Calculations with LDA, carried out in GPAW, yielded the band gaps of the 8 crystals of space group P2/c shown in the table. The structures used had been relaxed beforehand with r2SCAN+D3(BJ). The mean atomic mass listed in the table is obtained from the formula alone.

```
crystal  mean atomic mass (u)  band gap (eV)
H8C13S                   8.92           2.34
TeH8C13                 13.26           2.00
SnCl4                   52.10           2.23
HfCl4                   64.06           3.77
ZrBr4                   82.17           2.58
Hg2TeO4                 84.68           0.34
HfBr4                   99.62           2.93
ZrI4                   119.76           1.68
```

The band gap shows no clear dependence on the mean atomic mass among these crystals. The largest band gap in the table is found for HfCl4 (3.77 eV), the smallest for Hg2TeO4 (0.34 eV).